Below are the effective electron mass and band gap of 6 crystals that contain germanium, obtained from r2SCAN calculations in VASP. The calculations rest on structures relaxed earlier with PBEsol. The mean atomic mass is not a calculated result but follows directly from the chemical formula.

| crystal | electron mass (mₑ) | band gap (eV) | mean atomic mass (u) |
|---|---|---|---|
| Si9Ge (Cm) | 0.26 | 0.759 | 32.5 |
| CaAg2GeO4 (I-42m) | 0.30 | 0.766 | 49.1 |
| Ge2SnN4 (Pm) | 0.20 | 1.543 | 45.7 |
| Hf3SiGe2N8 (C2/m) | 0.49 | 1.649 | 58.6 |
| Zr2SiGeO8 (Pmmm) | 0.42 | 2.008 | 34.3 |
| GeC2O6 (C222) | 0.69 | 4.987 | 21.4 |

GeC2O6 has the largest band gap in the table, at 4.987 eV, and Si9Ge the smallest, at 0.759 eV. Ordered by effective electron mass, the crystals fall roughly into the same order of band gap. One departure from this trend concerns Si9Ge and Ge2SnN4. Although the effective electron mass of Si9Ge is larger (0.26 mₑ versus 0.20 mₑ), its band gap is smaller (0.759 eV versus 1.543 eV).